## Calculated change in volume per atom and distance to the site's neighbours for point defects in crystals that contain aluminium

We calculated change in volume per atom and distance to the site's neighbours for 18 point defects in crystals that contain aluminium with PBEsol, using VASP 6.6.1. The table gives the results.

```
crystal      crystal structure                      defect  change in volume (%)  mean distance to neighbours (Å)
Al5Rh2Ru3                 C2/m                      20% Sn                  5.03                             2.63
Al2GaIn3Sb6                 Cm                    11.1% Cd                 −0.50                             2.76
Al2In4SbAs5                 Cm  Sn-doped, cell of 24 atoms                  2.56                             2.71
Al3CoNi2                 P-3m1  Ga-doped, cell of 36 atoms                  1.81                             2.60
AlNi                 CsCl type                    6.25% Zn                  0.00                             2.50
AlGaB3N5                   R3m                       20% O                 11.91                             1.98
AlGaInAs3                 P3m1                      25% Zn                 −0.48                             2.46
Al3Cu5                    C2/m  Zn-doped, cell of 24 atoms                  0.81                             2.63
AlGa2In3Sb6               P3m1  Mg-doped, cell of 36 atoms                 −0.39                             2.75
Al5Ag2                    R-3m                      20% Cd                  4.38                             2.95
Al2In2SbAs3                R3m  Ga-doped, cell of 32 atoms                 −0.15                             2.57
Al2CoIr                 P4/mmm                      25% Ga                  0.52                             2.70
Al3AsP2                   P3m1  Sn-doped, cell of 54 atoms                  1.40                             2.59
GaAlN2                     R3m  Mg-doped, cell of 28 atoms                  1.58                             2.05
V3Al3N8                     R3  Sn-doped, cell of 28 atoms                  2.71                             2.04
Al4CuPt3                    R3  In-doped, cell of 32 atoms                  1.67                             2.71
LaAl2Ge2                 P-3m1  Cd-doped, cell of 30 atoms                  0.94                             2.68
YAlIr                     Imma                      25% Zn                 −0.61                             2.67
```

AlGaB3N5 with 20% O has the largest change in volume per atom in the table, 11.91 %. The smallest change in volume per atom, −0.61 %, belongs to YAlIr with 25% Zn. The change in volume per atom varies without clear regard to the distance to the site's neighbours. Of the crystals listed, 3 contain nitrogen. Their mean change in volume per atom is 5.40 %, compared with 1.13 % for the others.